The table lists the shear modulus and density of 19 crystals of space group I-42d, calculated with PET-MAD-S 1.6 in UPET 0.3.1.

\begin{tabular}{lrr}
\hline
crystal & shear modulus (GPa) & density (g/cm³) \\
\hline
NaBO2 & 95 & 3.24 \\
TlAgSe2 & 11 & 6.72 \\
AgPN2 & 78 & 6.25 \\
Cu2TeS & 9 & 5.73 \\
SiPbC2 & 102 & 7.75 \\
InAgS2 & 10 & 4.84 \\
ZnCdTe2 & 18 & 5.67 \\
BSi2As & 76 & 3.63 \\
ZnSnSb2 & 24 & 5.65 \\
CuAsN2 & 76 & 6.28 \\
Ge2SnN4 & 83 & 6.10 \\
SiSnC2 & 132 & 5.47 \\
TlCuTe2 & 18 & 6.92 \\
ScAgS2 & 7 & 3.72 \\
GaCuTe2 & 24 & 5.88 \\
GeSiC2 & 165 & 4.65 \\
In2AsP & 27 & 5.15 \\
GaCuS2 & 33 & 4.40 \\
NaInS2 & 9 & 3.17 \\
\hline
\end{tabular}

Within this table, the density does not follow the shear modulus in any clear way. The 3 crystals that contain carbon have a mean shear modulus of 133 GPa, the others one of 37 GPa.